The data set covers 12 crystals of space group P-6m2. For each of them the table gives the density and mean nearest-neighbour distance, calculated with HSE06 in the unnamed code.

\begin{tabular}{lrr}
\hline
crystal & density (g/cm³) & mean nearest-neighbour distance (Å) \\
\hline
MgCdTe2 & 5.97 & 3.00 \\
InAg6Sn & 9.67 & 2.96 \\
LaZnAl & 5.32 & 2.88 \\
TaRuGe & 12.98 & 2.59 \\
NbRuGe & 9.75 & 2.59 \\
InNi6Sn & 9.69 & 2.54 \\
VRuGe & 9.06 & 2.52 \\
BaSrNi2S6 & 4.22 & 2.46 \\
CrMoP2 & 6.70 & 2.35 \\
Ta3MoN4 & 13.77 & 2.20 \\
ScInN2 & 5.58 & 2.15 \\
Ti5C2N3 & 5.09 & 2.15 \\
\hline
\end{tabular}

I could not find a clear link between the mean nearest-neighbour distance and the density in these data.